This memo covers 10 crystals of space group P3m1 that contain ruthenium. For each, bulk modulus and density were calculated with PET-OMat-S, using UPET.

```
crystal       bulk modulus (GPa)  density (g/cm³)
CoIrRu                     249.7           14.774
Co3IrRu3                   242.0           12.447
AgRhRu2                    196.6           11.597
CuAgRu                     162.2           10.428
ZrHfRuN3                   255.3           10.317
Co6Cu5Ru3                  177.3            9.650
Co8NiRu                    178.2            9.343
TbYZr2Cu4Ru4               128.1            8.996
CoPtRuSi6                  156.5            6.543
Al3NiCuRu                  155.0            6.500
```

The trend is positive. Crystals whose bulk modulus is higher usually show a higher density. ZrHfRuN3 and Co3IrRu3 go against this. ZrHfRuN3 has the higher bulk modulus (255.3 GPa against 242.0 GPa), yet its density is lower: 10.317 g/cm³ against 12.447 g/cm³. The same kind of exception occurs for Co8NiRu and CuAgRu. Co8NiRu has the higher bulk modulus, 178.2 GPa compared with 162.2 GPa. Its density, however, is lower, 9.343 g/cm³ compared with 10.428 g/cm³. Grouped by whether they contain copper: mean bulk modulus is 155.7 GPa for the 4 that do and 213.1 GPa for those that do not. The bulk modulus of ZrHfRuN3 is the highest in the set (255.3 GPa). The bulk modulus of TbYZr2Cu4Ru4 is the lowest (128.1 GPa).